Calculations with rSCAN in VASP have now been completed for 10 films that contain phosphorus, and the table presents the resulting electron affinity, band gap and ionisation energy. The structures used here were relaxed beforehand with r2SCAN.

| crystal | crystal structure | film | electron affinity (eV) | band gap (eV) | ionisation energy (eV) |
|---|---|---|---|---|---|
| GaInP2(11-20) | R3m | 6.0 Å | 4.78 | 0.807 | 5.590 |
| B2PN(11-20) | R3m | 10.1 Å | 4.74 | 0.216 | 4.958 |
| In3SbP2(010) | Imm2 | 12.9 Å | 4.12 | 0.727 | 4.844 |
| Al2PN(100) | P-4m2 | 16.0 Å | 4.06 | 1.004 | 5.062 |
| Ga5As3P2(100) | Imm2 | 7.9 Å | 4.04 | 1.375 | 5.411 |
| AlB3P2N2(010) | Cm | 7.6 Å | 4.01 | 1.034 | 5.040 |
| Al3AsPN(11-20) | P3m1 | 7.3 Å | 3.89 | 1.675 | 5.563 |
| Al4As3P(010) | Cm | 9.9 Å | 3.81 | 2.014 | 5.828 |
| SrCaPCl(110) | P4/mmm | 9.1 Å | 2.43 | 1.147 | 3.578 |
| Sr3P4(010) | Fdd2 | 8.6 Å | 2.08 | 1.230 | 3.313 |

In general, the larger the band gap, the smaller the electron affinity, with some exceptions. The comparison of Ga5As3P2(100) with SrCaPCl(110) runs against this tendency. Although the band gap of Ga5As3P2(100) is larger, at 1.375 eV compared with 1.147 eV, its electron affinity of 4.04 eV is larger than the 2.43 eV of SrCaPCl(110).